The 7 copper interstitials in the following table were each treated with MACE-MPA-0+D3(BJ) in MACE 0.3.16, and the table shows the calculated maximum shift of a host atom and defect formation energy.

| crystal | crystal structure | defect | max. shift of a host atom (Å) | defect formation energy (eV) |
|---|---|---|---|---|
| Al4GaP5 | R3m | Cu interstitial, cell of 31 atoms | 0.12 | 1.6 |
| MgAlInO4 | R3m | Cu interstitial, cell of 29 atoms | 0.57 | 4.4 |
| MgZnO2 | P3m1 | Cu interstitial, cell of 33 atoms | 0.97 | 3.5 |
| TaInO4 | P2/c | Cu interstitial, cell of 25 atoms | 0.24 | 3.1 |
| HfO2 | P2_1/c | Cu interstitial, cell of 25 atoms | 0.24 | 3.5 |
| In2SbAs | P3m1 | Cu interstitial, cell of 37 atoms | 0.07 | 1.3 |
| Al2InSb3 | P3m1 | Cu interstitial, cell of 25 atoms | 0.23 | 1.2 |

If the crystals are compared in pairs, the one with the larger maximum shift of a host atom usually also has the higher defect formation energy. The Cu interstitial in MgZnO2 and the Cu interstitial in MgAlInO4 go against this tendency. The maximum shift of a host atom is larger for the Cu interstitial in MgZnO2 (0.97 Å) than for the Cu interstitial in MgAlInO4 (0.57 Å), whereas the defect formation energy of the Cu interstitial in MgZnO2, 3.5 eV, is lower than that of the Cu interstitial in MgAlInO4, 4.4 eV. For the 4 crystals that contain oxygen, the mean maximum shift of a host atom comes to 0.51 Å. For all other crystals it is 0.14 Å. The maximum shift of a host atom ranges from 0.07 Å for the Cu interstitial in In2SbAs to 0.97 Å for the Cu interstitial in MgZnO2.

The defects considered here carry no charge. Their energies are given for atoms exchanged with the pure elements.